The 14 point defects in crystals that contain carbon in this table are compared by gap between filled and empty levels and maximum atomic spin moment. The calculations used HSE06@PBE and were run in GPAW. Before these calculations, the structures had been relaxed with a different method, PBEsol.

| crystal | crystal structure | defect | gap between filled and empty levels (eV) | max. spin moment of an atom (μB) |
|---|---|---|---|---|
| CaH2CClO3 | C2/m | Li interstitial, cell of 33 atoms | 1.1 | 0.108 |
| LaCO | C2/m | B-doped, cell of 24 atoms | 1.6 | 0.127 |
| Na2CO3 | C2/m | 12.5% B | 1.1 | 0.176 |
| Si2CO6 | C2 | N-doped, cell of 54 atoms | 2.8 | 0.184 |
| CsCN | Amm2 | C-on-N antisite, cell of 36 atoms | 2.4 | 0.189 |
| C | P6_3/mmc | H interstitial, cell of 49 atoms | 2.1 | 0.203 |
| HfSiC2 | P3m1 | La-doped, cell of 48 atoms | 1.1 | 0.209 |
| AlInTeC | R3m | In vacancy, cell of 27 atoms | 1.1 | 0.234 |
| SnC3O8 | C2 | Al-doped, cell of 24 atoms | 1.3 | 0.241 |
| MgCO3 | R-3c | N-doped, cell of 30 atoms | 3.1 | 0.288 |
| NaAlH2CO5 | Imma | P-doped, cell of 40 atoms | 1.7 | 0.290 |
| Si2CN4 | Aea2 | Si vacancy, cell of 27 atoms | 0.3 | 0.301 |
| CO2 | Ima2 | 6.25% P | 2.6 | 0.355 |
| ZnCdC4S4N4 | I-4 | C vacancy, cell of 27 atoms | 2.2 | 0.410 |

Knowing the maximum atomic spin moment of a crystal in this table does not allow a useful estimate of its gap between filled and empty levels.